Computed change in volume per atom and distance to the site's neighbours of selected point defects in crystals that contain phosphorus

Listed below are the change in volume per atom and distance to the site's neighbours of 20 point defects in crystals that contain phosphorus. All values were obtained from PBE calculations in VASP.

```
crystal,crystal structure,defect,change in volume (%),mean distance to neighbours (Å)
AlGa2AsP2,Imm2,"N-doped, cell of 30 atoms",-3.937,2.04
B2PN,P-4m2,25% Si,12.428,2.06
GaB2P3,I-4m2,"S-doped, cell of 30 atoms",-0.038,2.06
Al5GaP3N3,Cm,"Ge-doped, cell of 36 atoms",1.461,2.15
GaAlP2,Pmc2_1,"Zn-doped, cell of 32 atoms",-0.198,2.38
Al2PN,R3m,7.69% Ge,-0.571,2.38
Al5GaP6,C222,"S-doped, cell of 24 atoms",-0.564,2.45
BaCuP,P6_3/mmc,12.5% Zn,0.652,2.46
AlIn3P2N2,Cmm2,8.33% Hg,-0.004,2.47
TaNb3P4,Cm,"W-doped, cell of 24 atoms",-0.923,2.51
GaInAsP,P3m1,25% Si,0.397,2.52
Al3In3Sb4P2,P3m1,25% Si,0.620,2.55
GaP,I-4m2,"12.5% Sn, +2.4% biaxial strain in the (001) plane",1.809,2.56
AlIn2SbP2,I-4m2,"Ge-doped, cell of 30 atoms",-0.324,2.58
Ga3SbAsP,P3m1,"Se-doped, cell of 24 atoms",-0.614,2.61
Ga8Sb3As2P3,Pm,"Se-doped, cell of 32 atoms",-0.236,2.64
In4AsP3,Amm2,"S-doped, cell of 32 atoms",0.514,2.67
GaInP2,R-3m,"O-doped, cell of 28 atoms",-0.452,2.67
Li2ZnCdP2,P-4m2,25% Sn,8.308,2.75
In4SbAs2P,R3m,"Te-doped, cell of 32 atoms",0.962,2.93
```

- Within this table, the change in volume per atom cannot be inferred from the distance to the site's neighbours. The two show no clear trend.
- The distance to the site's neighbours ranges from 2.04 Å for N-doped AlGa2AsP2 to 2.93 Å for Te-doped In4SbAs2P.
- For the 4 crystals that contain nitrogen, the mean distance to the site's neighbours is 2.27 Å. For the remaining crystals it is 2.52 Å.
- Although the distance to the site's neighbours of N-doped AlGa2AsP2 (2.04 Å) is close to that of B2PN with 25% Si (2.06 Å), their change in volume per atom differs markedly: -3.937 % against 12.428 %.